The 10 point defects in crystals that contain tantalum in the table come with their distance to the site's neighbours and change in volume per atom. These are PBEsol results from VASP.

| crystal | crystal structure | defect | mean distance to neighbours (Å) | change in volume (%) |
|---|---|---|---|---|
| Ta2Mo3C5 | P-6m2 | 20% O | 2.2454 | 0.457 |
| TaNbO5 | P2/m | 10% As | 2.6098 | 2.233 |
| TaRuSb | half-Heusler | W-doped, cell of 24 atoms | 2.6179 | -0.380 |
| LiTaS2 | P6_3/mmc | Mg-doped, cell of 32 atoms | 2.5438 | 0.751 |
| TaNb3N4 | P-6m2 | C-doped, cell of 32 atoms | 2.2137 | 0.253 |
| Li2TaNbO6 | R3 | Re-doped, cell of 40 atoms | 1.9537 | -0.462 |
| TiTaW2 | Pmmm | Sc-doped, cell of 32 atoms | 2.7861 | 0.409 |
| Ta | bcc | Nb-doped, cell of 32 atoms | 2.8334 | -0.026 |
| Ta3Al2W3 | R32 | 25% Si | 2.7967 | -1.020 |
| YTaO4 | C2/c | Ca-doped, cell of 24 atoms | 2.4070 | 0.790 |

Knowing the distance to the site's neighbours tells little about the change in volume per atom here. The mean change in volume per atom is 0.854 % for the 3 crystals that contain oxygen. It is 0.063 % for all other entries. The change in volume per atom ranges from -1.020 % for Ta3Al2W3 with 25% Si to 2.233 % for TaNbO5 with 10% As.